SevenNet-0 calculations in SevenNet 0.13.0 give the mean nearest-neighbour distance, elastic constant C44, elastic constant C12 and elastic constant C11 of the 12 crystals with the fcc structure listed here.

```
crystal  mean nearest-neighbour distance (Å)  C44 (GPa)  C12 (GPa)  C11 (GPa)
Al                                     2.855      23.96         67      107.2
Ag                                     2.947      21.49         84      104.2
Ti                                     2.909      22.31         99       97.7
Co                                     2.491      78.41         99      168.5
Cu                                     2.554      50.50        127      175.8
Au                                     2.950       9.00        130      143.6
Pd                                     2.797      72.93        150      192.3
Ni                                     2.478     116.90        192      292.4
Pt                                     2.814      78.79        237      279.9
Mn                                     2.481      80.89        241      277.2
Ru                                     2.702      11.50        262      294.7
Ir                                     2.742      86.84        289      372.4
```

The mean nearest-neighbour distance ranges from 2.478 Å for Ni to 2.950 Å for Au. A higher elastic constant C44 tends to go with a smaller mean nearest-neighbour distance. Compare Al with Ru: elastic constant C44 23.96 GPa against 11.50 GPa, mean nearest-neighbour distance 2.855 Å against 2.702 Å. The elastic constant C44 of Al is higher, and still its mean nearest-neighbour distance is larger.